Calculated values of work function and density of states near the Fermi level for sheets that contain selenium

For 6 sheets that contain selenium, the work function and density of states near the Fermi level were calculated with vdW-DF-cx, using SIESTA, and are given in the following table.

| crystal | form | work function (eV) | DOS within 0.2 eV of the Fermi level (states/eV per atom) |
|---|---|---|---|
| ZrTeSe | single layer | 4.90 | 0.32 |
| HfTaSe4 | 3 layers | 5.04 | 0.39 |
| VPt2Se6 | single layer | 5.35 | 0.60 |
| VMoSe4 | single layer | 5.51 | 0.55 |
| NbMoSe4 | 2 layers | 5.62 | 0.65 |
| HfMoSe4 | single layer | 5.75 | 0.56 |

Crystals with a higher density of states near the Fermi level tend to have a larger work function as well. A counterexample is provided by VPt2Se6 and VMoSe4. The density of states near the Fermi level is 0.60 states/eV per atom for VPt2Se6 and 0.55 states/eV per atom for VMoSe4, so that of VPt2Se6 is higher. The work function is 5.35 eV for VPt2Se6 and 5.51 eV for VMoSe4, so that of VPt2Se6 is smaller.

The 3 crystals that contain molybdenum have a mean work function of 5.63 eV. For the remaining crystals the mean is 5.10 eV. The work function ranges from 4.90 eV for ZrTeSe to 5.75 eV for HfMoSe4.